Point defects in crystals that contain selenium: defect formation energy and outward shift of the neighbours

Below are the defect formation energy and outward shift of the neighbours of 10 point defects in crystals that contain selenium. They were calculated, not measured. The method was PBE+D3(BJ), and the program was VASP 6.6.1.

| crystal | crystal structure | defect | defect formation energy (eV) | mean outward shift of neighbours (Å) |
|---|---|---|---|---|
| TiSn2Se3S3 | P3m1 | Se vacancy (site 3 of 3), cell of 35 atoms | 1.31 | 0.0 |
| HfSeS | P2/m | Hf vacancy (next to 2 S and 4 Se), cell of 23 atoms | 7.76 | -0.1 |
| GaInSe2 | R3m | Se vacancy (next to 3 In), −1.6% biaxial strain in the (0001) plane, cell of 27 atoms | 1.51 | -0.3 |
| Mo2SeS3 | Pmn2_1 | Mo vacancy (next to 3 S and 3 Se), cell of 23 atoms | 5.83 | -0.1 |
| Sb4Te3Se3 | P1 | Te-on-Se antisite (site 2 of 3), cell of 30 atoms | 0.18 | 0.0 |
| W4Se3S5 | P3m1 | Se-on-W antisite (site 3 of 4), cell of 36 atoms | 5.10 | 0.2 |
| GeSnSe4 | P-3m1 | Ge-on-Sn antisite, cell of 36 atoms | 0.66 | -0.1 |
| WMoSe4 | P-6m2 | Mo-on-W antisite, +0.75% biaxial strain in the (0001) plane, cell of 24 atoms | -0.39 | 0.0 |
| Zr2Pt3Se7S3 | P3m1 | Pt vacancy (site 1 of 3), cell of 44 atoms | 3.66 | 0.1 |
| Al2SeS | R3m | Al vacancy (site 1 of 4), cell of 31 atoms | 2.52 | -0.7 |

No clear tendency links the outward shift of the neighbours to the defect formation energy here. The largest outward shift of the neighbours in the table belongs to the Se-on-W antisite in W4Se3S5, with 0.2 Å. The smallest belongs to the Al vacancy in Al2SeS, with -0.7 Å.